### Results for crystals of space group Imm2: band gap and mean nearest-neighbour distance

The following table holds band gap and mean nearest-neighbour distance of 8 crystals of space group Imm2, as computed with vdW-DF in SIESTA 5.4.2. The column of mean atomic mass comes from the chemical formula alone.

```
crystal	mean atomic mass (u)	band gap (eV)	mean nearest-neighbour distance (Å)
Cd5TeSeS3	86.5	0.4	2.6511
BaTiSnPbO6	60.7	2.4	2.0913
NbVN2	43.0	0.0	2.1658
Na2LiAg2F5	36.4	1.1	2.3272
NaLi2Ag2F5	34.8	1.2	2.2443
ScAl2InO6	31.0	2.2	1.9625
TiVO4	27.1	0.0	1.9125
SiC3	16.0	1.1	1.6523
```

The table shows the mean atomic mass mostly following the mean nearest-neighbour distance: larger mean nearest-neighbour distance, higher mean atomic mass. Na2LiAg2F5 and BaTiSnPbO6 do not fit the tendency. With the larger mean nearest-neighbour distance (2.3272 Å against 2.0913 Å), Na2LiAg2F5 still has the lower mean atomic mass (36.4 u against 60.7 u). The mean nearest-neighbour distance spans from 1.6523 Å for SiC3 to 2.6511 Å for Cd5TeSeS3.